Here you find calculated band gaps for 7 crystals that contain niobium. The method is LDA, and the program is GPAW 26.7.0. Structure relaxation was a separate step. It used another method, r2SCAN+D3(BJ). The column with mean atomic mass is not a result of the calculations. It follows directly from the formula.

| crystal | band gap (eV) | mean atomic mass (u) |
|---|---|---|
| YNbTe2Se2 (P-6m2) | 0.000 | 99 |
| NbW3Se4S4 (Cm) | 0.000 | 91 |
| NbReSe2S2 (P-6m2) | 0.000 | 84 |
| NbS2Br2 (P-1) | 1.435 | 63 |
| NbAuSe2O7 (Cmcm) | 0.577 | 51 |
| NbAgSe2O7 (Cmcm) | 1.512 | 43 |
| NbCuSe2O7 (Cmcm) | 0.317 | 39 |

Going down a group gives this series: NbCuSe2O7 0.317 eV, NbAgSe2O7 1.512 eV, NbAuSe2O7 0.577 eV. The band gap shows no steady rise or fall. As a rule, a higher mean atomic mass comes with a smaller band gap. There may be exceptions. Take NbS2Br2 and NbCuSe2O7. The mean atomic mass of NbS2Br2 is higher (63 u vs. 39 u), but its band gap is larger (1.435 eV vs. 0.317 eV). This goes against the trend.